## Elastic constant C11 and mean nearest-neighbour distance of crystals of space group P3m1

We consider 17 crystals of space group P3m1. Their elastic constant C11 and mean nearest-neighbour distance were calculated with CP2K at the rev-vdW-DF2 level and are listed below.

```json
[
  {"crystal": "Ag2PbBiI", "C11 (GPa)": 38.62, "mean nearest-neighbour distance (Å)": 2.99},
  {"crystal": "K2Pb2SbP", "C11 (GPa)": 41.64, "mean nearest-neighbour distance (Å)": 3.06},
  {"crystal": "Ag2PbSbI", "C11 (GPa)": 42.03, "mean nearest-neighbour distance (Å)": 2.92},
  {"crystal": "MoSnTe4", "C11 (GPa)": 43.39, "mean nearest-neighbour distance (Å)": 2.89},
  {"crystal": "K2Sn2SbP", "C11 (GPa)": 49.25, "mean nearest-neighbour distance (Å)": 3.01},
  {"crystal": "ZnCd3Te4", "C11 (GPa)": 57.58, "mean nearest-neighbour distance (Å)": 2.79},
  {"crystal": "CdHgS2", "C11 (GPa)": 74.29, "mean nearest-neighbour distance (Å)": 2.57},
  {"crystal": "TaAsF", "C11 (GPa)": 77.69, "mean nearest-neighbour distance (Å)": 2.42},
  {"crystal": "HfTeSe", "C11 (GPa)": 98.31, "mean nearest-neighbour distance (Å)": 2.76},
  {"crystal": "SnSeS", "C11 (GPa)": 105.35, "mean nearest-neighbour distance (Å)": 2.69},
  {"crystal": "Ti2Se3S", "C11 (GPa)": 128.68, "mean nearest-neighbour distance (Å)": 2.53},
  {"crystal": "HfSnS4", "C11 (GPa)": 130.43, "mean nearest-neighbour distance (Å)": 2.58},
  {"crystal": "PtSnS4", "C11 (GPa)": 153.31, "mean nearest-neighbour distance (Å)": 2.51},
  {"crystal": "InBSbN", "C11 (GPa)": 155.29, "mean nearest-neighbour distance (Å)": 1.91},
  {"crystal": "TaPtSnS6", "C11 (GPa)": 159.21, "mean nearest-neighbour distance (Å)": 2.49},
  {"crystal": "NbMoSe3S", "C11 (GPa)": 165.52, "mean nearest-neighbour distance (Å)": 2.54},
  {"crystal": "SiSeS", "C11 (GPa)": 175.00, "mean nearest-neighbour distance (Å)": 2.39}
]
```

On the whole, the crystals with the larger mean nearest-neighbour distance are those with the lower elastic constant C11. Not every pair follows this pattern. For HfSnS4 the mean nearest-neighbour distance is 2.58 Å and for TaAsF it is 2.42 Å, so HfSnS4 has the larger mean nearest-neighbour distance, yet the elastic constant C11 of HfSnS4, 130.43 GPa, is higher than the 77.69 GPa of TaAsF. Likewise, K2Sn2SbP has a larger mean nearest-neighbour distance than Ag2PbSbI, 3.01 Å as opposed to 2.92 Å, but its elastic constant C11 of 49.25 GPa is higher than that of Ag2PbSbI, which is 42.03 GPa.